Densities of states near the Fermi level of crystals that contain sulfur

This file covers 16 crystals that contain sulfur. Their densities of states near the Fermi level are results of calculations with rev-vdW-DF2 in VASP, not measured values. The geometries used here were obtained from an earlier relaxation with PBE+D3(BJ). The column of mean atomic mass is computed from composition, not from the calculations.

```
crystal      structure  DOS within 0.2 eV of the Fermi level (states/eV per atom)  mean atomic mass (u)
ReWTe2S2         P-6m2                                                       0.39                 114.9
ReMoSeS3          P3m1                                                       0.42                  76.2
VMoSeS3           P3m1                                                       0.29                  53.7
ReWSe2S2          P3m1                                                       0.50                  98.7
Sn2TeSeS2         P3m1                                                       0.54                  84.7
NbWMoS6             Cm                                                       0.34                  62.8
TaNbPdS6            Cm                                                       0.16                  63.6
Cr2MoS6           C2/m                                                       0.53                  43.6
ReMoSe2S2         P3m1                                                       0.49                  84.0
VSeS             P-6m2                                                       0.58                  54.0
NbMoSeS3          P3m1                                                       0.46                  60.7
TiReSeS3          P3m1                                                       0.65                  68.2
TaMoSeS3          P3m1                                                       0.43                  75.3
Hf3Te2Se2S2       C2/m                                                       0.16                 112.5
NbWSe2S2         P-6m2                                                       0.48                  83.1
ReSnTe2S2        P-6m2                                                       0.57                 104.0
```

Within the present data, the mean atomic mass gives little indication of the density of states near the Fermi level.